Calculated minimum direct gaps of crystals of space group P4/nmm

The table gives minimum direct gaps for 10 crystals of space group P4/nmm, calculated with GLLB-SC in GPAW 26.7.0. Geometries come from an earlier relaxation with rev-vdW-DF2. Mean atomic mass is taken from the formula rather than calculated.

```
crystal,mean atomic mass (u),minimum direct gap (eV)
CdSnO2,66,1.918
BiIO,117,3.262
PbIF,118,3.415
PbO,112,3.772
BaGeCl4,59,4.566
CaSnCl4,50,5.015
TlF,112,5.244
BaSnF4,55,5.746
SrO,52,6.660
LiHO,8,8.175
```

At the top of the range in minimum direct gap stands LiHO, with 8.175 eV. At the bottom stands CdSnO2, with 1.918 eV. As a rule, though with exceptions, a crystal with a higher mean atomic mass here has a smaller minimum direct gap. PbIF goes against this. Its mean atomic mass is higher than that of CdSnO2 (118 u against 66 u), yet its minimum direct gap is larger (3.415 eV against 1.918 eV). TlF is another exception. It has the higher mean atomic mass (112 u against 59 u for BaGeCl4), yet its minimum direct gap is larger, at 5.244 eV against 4.566 eV.